This report covers 12 crystals of space group Pmn2_1. For each of them I calculated the minimum direct gap, bulk modulus and Young's modulus with PBEsol in the unnamed plane-wave code, and the table gives the values.

\begin{tabular}{lrrr}
\hline
crystal & minimum direct gap (eV) & bulk modulus (GPa) & Young's modulus (GPa) \\
\hline
CsRbPb2I6 & 2.4 & 13 & 16.4 \\
PbSO4 & 4.2 & 46 & 45.0 \\
HgSO4 & 1.9 & 64 & 52.7 \\
ZnAg2SiS4 & 1.3 & 71 & 60.6 \\
GaInS2 & 1.7 & 35 & 60.7 \\
CdSO4 & 3.5 & 60 & 69.2 \\
Al2AsP & 1.3 & 79 & 108.3 \\
TiWO5 & 1.5 & 152 & 143.9 \\
FeAsI & 0.6 & 97 & 165.7 \\
RuTeSe & 1.1 & 133 & 196.1 \\
FeTeSe & 0.8 & 122 & 214.7 \\
OsTeSe & 1.0 & 145 & 217.2 \\
\hline
\end{tabular}

Broadly, a crystal with a higher Young's modulus has a smaller minimum direct gap in these results. I note an exception in CdSO4 compared with HgSO4: its Young's modulus is higher (69.2 GPa versus 52.7 GPa), while its minimum direct gap is larger (3.5 eV versus 1.9 eV). Among these results, FeAsI has the smallest minimum direct gap (0.6 eV) and PbSO4 the largest minimum direct gap (4.2 eV).